Calculated density and mean nearest-neighbour distance for crystals that contain boron

Here we compare 11 crystals that contain boron. We calculate their density and mean nearest-neighbour distance with PBEsol, using VASP 6.6.1.

```
crystal         structure  density (g/cm³)  mean nearest-neighbour distance (Å)
Na3LiB4O8              P1            2.095                                 1.56
GaB2AsN4               Pm            5.244                                 1.68
Al3B2N5               R3m            3.306                                 1.69
Al3GaInB3N8            Pm            4.606                                 1.71
La4B2N2O3              Cm            6.947                                 1.93
ScB4P5                R3m            3.053                                 2.02
ScBN2              P4/mmm            3.815                                 2.09
TiTaVB3              Imm2            7.912                                 2.19
Hf3CoRu2B3           Amm2           12.439                                 2.34
HfRuB               P-62m           12.665                                 2.39
Al2GaIn4B3Sb10         C2            5.594                                 2.47
```

The mean nearest-neighbour distance and the density mostly go up together in this table. Compare ScB4P5 and GaB2AsN4. The mean nearest-neighbour distance of ScB4P5 is larger, 2.02 Å against 1.68 Å, but its density is lower: 3.053 g/cm³ against 5.244 g/cm³. The mean nearest-neighbour distance is largest for Al2GaIn4B3Sb10 and smallest for Na3LiB4O8: 2.47 Å against 1.56 Å.